## Distance to the site's neighbours, maximum gap near the Fermi level and change in volume per atom of tellurium-doped crystals that contain arsenic

The table lists the distance to the site's neighbours, maximum gap near the Fermi level and change in volume per atom of 11 tellurium-doped crystals that contain arsenic. All values were calculated with r2SCAN in VASP 6.6.1.

```
crystal,crystal structure,defect,mean distance to neighbours (Å),max. gap near the Fermi level (eV),change in volume (%)
Al3SbAs2,P3m1,"Te-doped, cell of 24 atoms",2.71,1.3,0.243
Al3In2Sb2As3,R3m,"Te-doped, cell of 30 atoms",2.83,0.6,0.977
AlGa2Sb2As,Imm2,"Te-doped, cell of 30 atoms",2.74,0.5,1.001
Al3AsP2,P3m1,"Te-doped, cell of 54 atoms",2.67,1.7,1.024
Al2AsP,P-4m2,"Te-doped, cell of 32 atoms",2.69,1.6,1.191
B3AsP2,Imm2,"Te-doped, cell of 30 atoms",2.22,1.2,1.985
MgCdSi2As4,I-4,"Te-doped, cell of 40 atoms",2.75,1.5,2.031
Al4Ga2As3P3,Pm,"Te-doped, cell of 24 atoms",2.67,1.7,2.205
B3SbAs2,P3m1,"Te-doped, cell of 24 atoms",2.27,0.8,2.401
K2Mg2SbAs,C2/c,"Te-doped, cell of 24 atoms",2.98,1.8,2.905
AlIn5As4P2,Pm,"Te-doped, cell of 24 atoms",2.86,0.6,3.248
```

The maximum gap near the Fermi level does not follow the change in volume per atom in any clear way in these data. The change in volume per atom is largest for Te-doped AlIn5As4P2 and smallest for Te-doped Al3SbAs2. The values are 3.248 % and 0.243 %. 7 crystals in the table contain aluminium. Their mean change in volume per atom is 1.413 %, against 2.330 % for the rest.